### The band gap, ionisation energy, electron affinity and surface energy of films with (100) faces

The table below lists the band gap, ionisation energy, electron affinity and surface energy of 9 films with (100) faces. I calculated all values with PBEsol in VASP.

\begin{tabular}{lrrrrrr}
\hline
crystal & crystal structure & film & band gap (eV) & ionisation energy (eV) & electron affinity (eV) & surface energy (J/m²) \\
\hline
AlGa4N5(100) & I-4 & 14.1 Å & 0.18 & 5.81 & 5.623 & 3.50 \\
GaAlN2(100) & P-4m2 & 7.9 Å & 1.80 & 5.58 & 3.787 & 2.19 \\
TaNO(100) & P2\_1/c & 14.7 Å & 1.59 & 6.85 & 5.263 & 1.43 \\
NbAlO4(100) & P2\_1 & 14.6 Å & 2.55 & 7.52 & 4.976 & 1.27 \\
TiO2(100) & rutile & 6.9 Å & 2.12 & 7.82 & 5.692 & 0.93 \\
ZrTiO4(100) & I-4m2 & 5.8 Å & 2.57 & 6.66 & 4.088 & 0.79 \\
KLaTiO4(100) & P4/nmm & 3.8 Å & 3.65 & 5.36 & 1.713 & 0.72 \\
HfMoO5(100) & Pmn2\_1 & 5.7 Å & 2.31 & 6.89 & 4.579 & 0.41 \\
Zn3CdHgSe5(100) & Imm2 & 8.2 Å & 1.18 & 5.44 & 4.264 & 0.33 \\
\hline
\end{tabular}

Crystals with a higher ionisation energy mostly turn out to have a larger electron affinity as well. HfMoO5(100) and AlGa4N5(100) break the pattern. With 6.89 eV, HfMoO5(100) has the higher ionisation energy (against 5.81 eV for AlGa4N5(100)), while its electron affinity of 4.579 eV is smaller than the 5.623 eV of AlGa4N5(100). The 6 crystals that contain oxygen have a mean ionisation energy of 6.85 eV, the others one of 5.61 eV.